**Electron affinity, ionisation energy and band gap of films that contain oxygen**

We report electron affinity, ionisation energy and band gap of 9 films that contain oxygen, all computed with BLYP using VASP 6.6.1. Before these calculations, each structure was relaxed with r2SCAN.

| crystal | crystal structure | film | electron affinity (eV) | ionisation energy (eV) | band gap (eV) |
|---|---|---|---|---|---|
| MgTaNbO6(100) | P-42_1m | 9.5 Å | 4.96 | 7.795 | 2.8 |
| YNbO4(001) | P2/c | 10.5 Å | 3.50 | 7.035 | 3.5 |
| TaRhO4(110) | I4_1md | 4.7 Å | 6.08 | 6.978 | 0.9 |
| AgReO4(001) | I4_1/a | 11.3 Å | 4.98 | 6.959 | 2.0 |
| KClO3(010) | P2_1/m | 5.6 Å | 1.23 | 6.821 | 5.6 |
| Sc2HfGeO7(010) | Cm | 8.8 Å | 2.70 | 6.578 | 3.9 |
| CdO(11-20) | wurtzite | 7.3 Å | 4.99 | 5.721 | 0.7 |
| Nb2O5(010) | Pmmn | 19.3 Å | 4.38 | 5.639 | 1.3 |
| MgZnO2(11-20) | R3m | 4.8 Å | 3.24 | 5.304 | 2.1 |

TaRhO4(110) has the largest electron affinity (6.08 eV), KClO3(010) the smallest (1.23 eV). Electron affinity and band gap tend to move in opposite directions across the table. The trend does not hold for MgTaNbO6(100) and Nb2O5(010): with a larger electron affinity (4.96 eV against 4.38 eV), MgTaNbO6(100) has a larger band gap (2.8 eV against 1.3 eV). For MgTaNbO6(100) and CdO(11-20), the electron affinities are close (4.96 eV, 4.99 eV), the band gaps distinctly apart (2.8 eV, 0.7 eV).